Mean nearest-neighbour distance and formation energy of crystals that contain vanadium

The mean nearest-neighbour distance and formation energy given below for 10 crystals that contain vanadium come from calculations with PBEsol in GPAW.

```
crystal,mean nearest-neighbour distance (Å),formation energy (eV/atom)
TaVO5 (I4mm),1.8013,-2.36
ZrTiVN3 (P3m1),2.1208,-1.61
TiVCN (R3m),2.0755,-1.13
VCoSi (P-62m),2.3387,-0.59
Hf3VSi4Ge4 (C222),2.6103,-0.49
Hf2VNiSi4 (Pm),2.4398,-0.49
TiV3Rh12 (Im-3m),2.6547,-0.46
TiVSiGe (Pmmm),2.5253,-0.42
VSnSe4 (Pc),2.5587,-0.37
V2FeRu (P4/mmm),2.5051,-0.20
```

The highest formation energy in the table belongs to V2FeRu, at -0.20 eV/atom, while TaVO5 has the lowest, at -2.36 eV/atom. There is a general tendency for the formation energy to be higher where the mean nearest-neighbour distance is larger. Hf3VSi4Ge4 and V2FeRu run against this tendency. Although the mean nearest-neighbour distance of Hf3VSi4Ge4 is larger, 2.6103 Å as against 2.5051 Å, its formation energy (-0.49 eV/atom) is lower than that of V2FeRu (-0.20 eV/atom). TiV3Rh12 likewise breaks the pattern when set beside VSnSe4. With 2.6547 Å, its mean nearest-neighbour distance is larger than the 2.5587 Å of VSnSe4, but its formation energy (-0.46 eV/atom) is lower than that of VSnSe4 (-0.37 eV/atom).